**Calculated reflectance at 589 nm and median optical transition energy of crystals that contain oxygen**

We begin with a table of 8 crystals that contain oxygen, giving the reflectance at 589 nm and median optical transition energy of each as calculated with r2SCAN (shifted to the evGW0@PBEsol gap) in the program VASP.

\begin{tabular}{lrrr}
\hline
crystal & structure & reflectance at 589 nm (\%) & median optical transition energy (eV) \\
\hline
Ba2ZrTiO6 & P4/mmm & 13 & 10.1 \\
Sr2ZrTiO6 & P4/mmm & 12 & 10.0 \\
LaSO & Cmce & 14 & 9.8 \\
Ca2ZrTiO6 & P4/mmm & 12 & 9.6 \\
SrBi2O6 & P-31m & 12 & 8.9 \\
LaSeO & Cmce & 17 & 8.2 \\
Ba2TaBiO6 & C2/m & 15 & 8.1 \\
ZrTiPb2O6 & P4/mmm & 19 & 7.0 \\
\hline
\end{tabular}

As a general tendency, where the reflectance at 589 nm is higher, the median optical transition energy is lower. This does not hold for every pair. Although the reflectance at 589 nm of Ba2ZrTiO6 (13 %) is higher than that of Ca2ZrTiO6 (12 %), the median optical transition energy of Ba2ZrTiO6 is higher: 10.1 eV against 9.6 eV. Comparing LaSO with SrBi2O6 gives another exception. Although LaSO has the higher reflectance at 589 nm, at 14 % against 12 %, its median optical transition energy of 9.8 eV is higher than the 8.9 eV found for SrBi2O6.